For 10 crystals that contain arsenic, we compute the volume per atom and density with PBE+D3(BJ), using VASP 6.6.1, and collect the results in the table below.

```
crystal  structure  volume per atom (Å³)  density (g/cm³)
PbAs8        P-3m1                  27.3            5.447
Zr2BAs3       P3m1                  18.4            6.294
Rb2As       P4/mmm                  46.1            2.953
BAs         P4/mmm                  12.6            5.663
NbAs        I4_1md                  17.1            8.152
GaAs          Amm2                  31.0            3.872
TiAs          Cmmm                  15.8            6.461
As2Se     I4_1/amd                  21.1            5.991
As2Te     P6_3/mmc                  27.2            5.642
LaAs     rock salt                  28.7            6.192
```

Crystals with a higher density tend to have a smaller volume per atom. The trend breaks for Zr2BAs3 and BAs. Although the density of Zr2BAs3 is higher (6.294 g/cm³, compared with 5.663 g/cm³ for BAs), the volume per atom of Zr2BAs3 is larger (18.4 Å³, compared with 12.6 Å³). Although its atoms take up more room, Zr2BAs3 is denser than BAs because its mean atomic mass is higher (70 u compared with 43 u). Density equals mean atomic mass over volume per atom, so this difference decides the result. LaAs and As2Te also break the trend. The density of LaAs is higher (6.192 g/cm³ versus 5.642 g/cm³), yet LaAs has a larger volume per atom, 28.7 Å³ against 27.2 Å³. The mean atomic mass explains the result. It is 107 u for LaAs and 92 u for As2Te. Density is this mass divided by the volume per atom, so the heavier atoms of LaAs make it the denser crystal even though its volume per atom is larger. The highest density we find is that of NbAs, 8.152 g/cm³, and the lowest density is that of Rb2As, 2.953 g/cm³. BAs and As2Te have nearly the same density (5.663 g/cm³ and 5.642 g/cm³), but their volumes per atom differ clearly (12.6 Å³ and 27.2 Å³).